Calculated gap between filled and empty levels and outward shift of the neighbours of point defects in crystals that contain tellurium

For 12 point defects in crystals that contain tellurium, the gap between filled and empty levels and outward shift of the neighbours were calculated with HSE06 in the unnamed plane-wave code. The results are given in the following table.

```
crystal       crystal structure                                                       defect  gap between filled and empty levels (eV)  mean outward shift of neighbours (Å)
SiTe2                         –            Te vacancy (site 2 of 2), sheet, cell of 23 atoms                                     2.196                                 −0.02
MgGaInTe4                   I-4                          Ga-on-In antisite, cell of 35 atoms                                     2.160                                 −0.15
SrRuTeO6                   P312                                  O vacancy, cell of 26 atoms                                     1.944                                 −0.05
Mg3Cd3Te2S4                  Pm            Cd-on-Mg antisite (site 1 of 3), cell of 48 atoms                                     1.801                                  0.08
Zn7Te4S3                   Imm2                    S vacancy (site 2 of 2), cell of 27 atoms                                     1.660                                 −0.01
LaBiTeO2                   I4mm                          Bi-on-La antisite, cell of 25 atoms                                     1.399                                 −0.05
MgZn6Te2Se5                 R3m                   Se vacancy (site 1 of 5), cell of 41 atoms                                     1.226                                 −0.02
Pb6Te2Se3S                 C2/m            Se-on-Pb antisite (site 2 of 2), cell of 36 atoms                                     0.992                                  0.05
Pb7TeSeS5                   R3m             Se-on-S antisite (site 3 of 5), cell of 42 atoms                                     0.833                                  0.06
ZnCd4Te4Se                I-4m2  Te-on-Cd antisite (next to 2 Se and 2 Te), cell of 30 atoms                                     0.718                                  0.14
Zn3CdHg3Te7                 R3m            Hg-on-Zn antisite (site 2 of 3), cell of 42 atoms                                     0.660                                  0.13
Sn3Pb3Te4Se2                P-1            Se-on-Sn antisite (site 2 of 2), cell of 36 atoms                                     0.492                                  0.07
```

Of the crystals in the table, the Te-on-Cd antisite in ZnCd4Te4Se has the largest outward shift of the neighbours, at 0.14 Å, and the Ga-on-In antisite in MgGaInTe4 has the smallest, at −0.15 Å. A tendency is apparent: where the outward shift of the neighbours is larger, the gap between filled and empty levels is usually smaller.

One exception is the Cd-on-Mg antisite in Mg3Cd3Te2S4, compared with the Se vacancy in MgZn6Te2Se5. Although the outward shift of the neighbours of the Cd-on-Mg antisite in Mg3Cd3Te2S4 is larger (0.08 Å against −0.02 Å), its gap between filled and empty levels (1.801 eV) is larger than that of the Se vacancy in MgZn6Te2Se5 (1.226 eV). For the 3 crystals in the table that contain cadmium, the mean outward shift of the neighbours amounts to 0.12 Å. The remaining crystals average −0.01 Å.